## Calculated minimum direct gaps of crystals that contain antimony

Listed are 14 crystals that contain antimony with their minimum direct gaps, as calculated by LDA in SIESTA. Relaxation of the structures had been carried out beforehand with rev-vdW-DF2. Mean atomic masses were determined from the formulae and are not outputs of the calculations.

```
crystal	mean atomic mass (u)	minimum direct gap (eV)
SnBiSbTe4 (R3m)	137.1	0.2
GeBi2Sb2Te7 (P3m1)	135.6	0.3
GeBiSbTe4 (P2/m)	130.5	0.4
GeBiSb3Te7 (P3m1)	128.3	0.2
Ge2BiSb3Te8 (Pm)	124.3	0.3
GeSnSb4Te8 (P2/m)	121.4	0.1
GeSb2Te4 (R3m)	118.1	0.3
Ge2Sb2Te5 (P-3m1)	114.1	0.3
Sc2GeSb2Te7 (P3m1)	108.3	0.5
Sb4Te3S3 (Cm)	96.6	0.6
Mg2Sb2O5 (P-3m1)	41.3	1.5
B2SbN3 (C2/m)	30.9	0.6
AlB3SbN3 (Imm2)	27.9	1.7
B6SbN5 (R32)	21.4	0.8
```

On the whole, the mean atomic mass is lower where the minimum direct gap is larger, although the tendency is not strict. An exception is seen for GeBi2Sb2Te7 and GeSnSb4Te8: GeBi2Sb2Te7 has the larger minimum direct gap of the two (0.3 eV against 0.1 eV), yet its mean atomic mass is higher (135.6 u against 121.4 u). For GeBiSbTe4, a larger minimum direct gap is obtained than for GeSb2Te4 (0.4 eV against 0.3 eV). Even so, the mean atomic mass of GeBiSbTe4 (130.5 u) is higher than that of GeSb2Te4 (118.1 u), so this pair runs counter to the tendency as well. The largest minimum direct gap in the table is found for AlB3SbN3 (1.7 eV), the smallest for GeSnSb4Te8 (0.1 eV).